**Computed bulk modulus and mean nearest-neighbour distance for a set of crystals that contain selenium**

This entry collects bulk modulus and mean nearest-neighbour distance for 8 crystals that contain selenium. The values come from Stillinger-Weber calculations carried out in LAMMPS 22 Jul 2025.

\begin{tabular}{lrrr}
\hline
crystal & structure & bulk modulus (GPa) & mean nearest-neighbour distance (Å) \\
\hline
Zn8Cd2TeSeS8 & Pm & 85.84 & 2.38 \\
Zn4TeSeS2 & P-4m2 & 90.38 & 2.43 \\
Zn6Te3Se2S & P31m & 83.58 & 2.47 \\
Zn2Cd2HgSe3S2 & Cm & 65.57 & 2.47 \\
Zn2TeSe & Cm & 74.16 & 2.51 \\
Cd6SeS5 & P31m & 59.75 & 2.53 \\
Cd4TeSeS2 & I-4 & 54.04 & 2.58 \\
Zn3Cd2HgTe3Se3 & P31m & 55.64 & 2.59 \\
\hline
\end{tabular}

There is a broad tendency for the mean nearest-neighbour distance to fall as the bulk modulus rises, with some exceptions. The tendency does not hold for Zn4TeSeS2 and Zn8Cd2TeSeS8. Although Zn4TeSeS2 has a higher bulk modulus (90.38 GPa, against 85.84 GPa for Zn8Cd2TeSeS8), its mean nearest-neighbour distance of 2.43 Å is larger than the 2.38 Å of Zn8Cd2TeSeS8. In terms of mean nearest-neighbour distance, Zn3Cd2HgTe3Se3 comes top with 2.59 Å and Zn8Cd2TeSeS8 bottom with 2.38 Å.